### Computed maximum atomic spin moment and maximum gap near the Fermi level for point defects in crystals that contain nitrogen

The values below are calculated with mBJ in VASP and cover the maximum atomic spin moment and maximum gap near the Fermi level of 11 point defects in crystals that contain nitrogen. The calculations start from structures relaxed with PBE.

| crystal | crystal structure | defect | max. spin moment of an atom (μB) | max. gap near the Fermi level (eV) |
|---|---|---|---|---|
| BN | zinc blende | 12.5% Zn | 0.196 | 3.990 |
| AlN | rock salt | Pb-doped, cell of 54 atoms | 0.317 | 2.585 |
| ZrSi5N8 | I-4 | Bi-doped, cell of 28 atoms | 0.221 | 1.615 |
| ScAlN2 | R-3m | Sc vacancy, cell of 27 atoms | 0.341 | 1.309 |
| Si2GeN4 | Pm | Sb-doped, cell of 28 atoms | 0.207 | 2.517 |
| InAlN2 | I-42d | Al vacancy, cell of 31 atoms | 0.536 | 1.060 |
| ScAl5N6 | R32 | 8.33% C | 0.350 | 2.673 |
| Li16Nb2N8O | R-3 | S-doped, cell of 27 atoms | 0.437 | 2.649 |
| Mg2SiGeN4 | Pc | N vacancy (site 4 of 4), cell of 31 atoms | 0.178 | 1.818 |
| YAl2N3 | P-3m1 | Y vacancy, cell of 23 atoms | 0.338 | 0.838 |
| Si3N4 | P31c | C-doped, cell of 28 atoms | 0.417 | 2.220 |

- With 0.536 μB, the Al vacancy in InAlN2 tops the table in maximum atomic spin moment, and the N vacancy in Mg2SiGeN4 comes last with 0.178 μB.
- No consistent trend links the maximum gap near the Fermi level to the maximum atomic spin moment among the crystals listed.
- The mean maximum atomic spin moment is 0.256 μB among the 4 crystals that contain silicon and 0.359 μB among the others.